For 15 elemental crystals, Poisson's ratio and phonon-limited resistivity at 300 K were calculated with PBEsol, using the unnamed plane-wave code. The table gives the results.

<table>
<tr><th>crystal</th><th>structure</th><th>Poisson's ratio</th><th>resistivity from phonons at 300 K (μΩ cm)</th></tr>
<tr><td>Li</td><td>hcp</td><td>0.3153</td><td>10.06</td></tr>
<tr><td>Be</td><td>hcp</td><td>0.0544</td><td>3.48</td></tr>
<tr><td>W</td><td>bcc</td><td>0.3069</td><td>5.18</td></tr>
<tr><td>Au</td><td>fcc</td><td>0.4353</td><td>2.42</td></tr>
<tr><td>Cu</td><td>fcc</td><td>0.3403</td><td>1.67</td></tr>
<tr><td>Lu</td><td>hcp</td><td>0.2129</td><td>38.62</td></tr>
<tr><td>Si</td><td>I4_1/amd</td><td>0.3077</td><td>5.82</td></tr>
<tr><td>In</td><td>hcp</td><td>0.4649</td><td>11.06</td></tr>
<tr><td>Na</td><td>bcc</td><td>0.3408</td><td>3.58</td></tr>
<tr><td>Al</td><td>hcp</td><td>0.3664</td><td>2.68</td></tr>
<tr><td>Ir</td><td>fcc</td><td>0.2397</td><td>4.32</td></tr>
<tr><td>K</td><td>fcc</td><td>0.3434</td><td>5.15</td></tr>
<tr><td>Os</td><td>hcp</td><td>0.2322</td><td>6.91</td></tr>
<tr><td>Ti</td><td>fcc</td><td>0.3546</td><td>36.10</td></tr>
<tr><td>Ti</td><td>P6/mmm</td><td>0.2727</td><td>50.63</td></tr>
</table>

Of all entries, In shows the highest Poisson's ratio (0.4649) and Be the lowest (0.0544). In this table, phonon-limited resistivity at 300 K and Poisson's ratio show no clear relation.